Mean nearest-neighbour distance and surface energy calculated for films with (010) faces

Calculations with PET-OMAD-S, run in UPET 0.3.1, gave the mean nearest-neighbour distance and surface energy of 13 films with (010) faces, which are listed in the table.

```
crystal          crystal structure    film  mean nearest-neighbour distance (Å)  surface energy (J/m²)
MgGeN2(010)                 Pna2_1  13.2 Å                                1.888                    1.8
TaWO4(010)                    Cmmm  10.6 Å                                1.966                    1.6
HfTi3N2(010)                  Amm2   7.0 Å                                2.058                    2.1
ZrTiN(010)                    Cmmm  11.5 Å                                2.121                    2.3
CaZn3Se4(010)                 Amm2  10.1 Å                                2.370                    1.0
Ga2InAsP2(010)                Imm2   6.0 Å                                2.401                    0.8
PdSi(010)                     Pnma  13.8 Å                                2.408                    1.5
Al6As5P(010)                    Cm  12.0 Å                                2.409                    0.8
Al2GaSbAs2(010)                 Cm   6.3 Å                                2.479                    0.7
HfTiSi4(010)                  Amm2   7.2 Å                                2.488                    2.0
Al3Ga2(010)                   Immm   4.1 Å                                2.822                    0.8
Na6ZnSn2(010)                 C2/m   5.4 Å                                2.868                    0.3
CaBi2(010)                    Cmcm   8.4 Å                                3.241                    0.6
```

On the whole, the surface energy was lower where the mean nearest-neighbour distance was larger, although the tendency was not strict. Comparing HfTiSi4(010) with CaZn3Se4(010) went against the tendency: the mean nearest-neighbour distance of HfTiSi4(010) was larger (2.488 Å against 2.370 Å), yet its surface energy was higher (2.0 J/m² against 1.0 J/m²). The highest surface energy in the table was found for ZrTiN(010) (2.3 J/m²), the lowest surface energy for Na6ZnSn2(010) (0.3 J/m²).